For 10 crystals of space group P3m1, the minimum direct gap and maximum zone-centre phonon frequency without LO shift were calculated with PBE using CP2K, and the results are collected in the table below. Mean atomic masses are included for reference. They are fixed by the composition and do not come from the calculations.

```
crystal   minimum direct gap (eV)  max. phonon at Γ, no LO shift (cm⁻¹)  mean atomic mass (u)
LiAlS2                      1.418                                557.59                  24.5
ScAlP2                      1.818                                383.81                  33.5
Al3AsP2                     2.343                                428.76                  36.3
ScInPN                      0.942                                454.72                  51.2
LaAlP2                      0.983                                402.48                  57.0
SiGe3                       0.146                                380.99                  61.5
LuAlP2                      1.824                                395.26                  66.0
Al2GaSb3                    0.393                                315.61                  81.5
Ba2TeO                      1.253                                306.18                 104.6
CdPbTe2                     1.258                                133.07                 143.7
```

In terms of maximum zone-centre phonon frequency without LO shift, LiAlS2 (557.59 cm⁻¹) and CdPbTe2 (133.07 cm⁻¹) mark the two ends of the range. On balance, a higher maximum zone-centre phonon frequency without LO shift goes with a lower mean atomic mass in this set. One departure from the trend involves ScInPN and ScAlP2. The maximum zone-centre phonon frequency without LO shift is 454.72 cm⁻¹ for ScInPN and 383.81 cm⁻¹ for ScAlP2, whereas the mean atomic mass is 51.2 u and 33.5 u respectively, so the mean atomic mass of ScInPN is higher despite its higher maximum zone-centre phonon frequency without LO shift.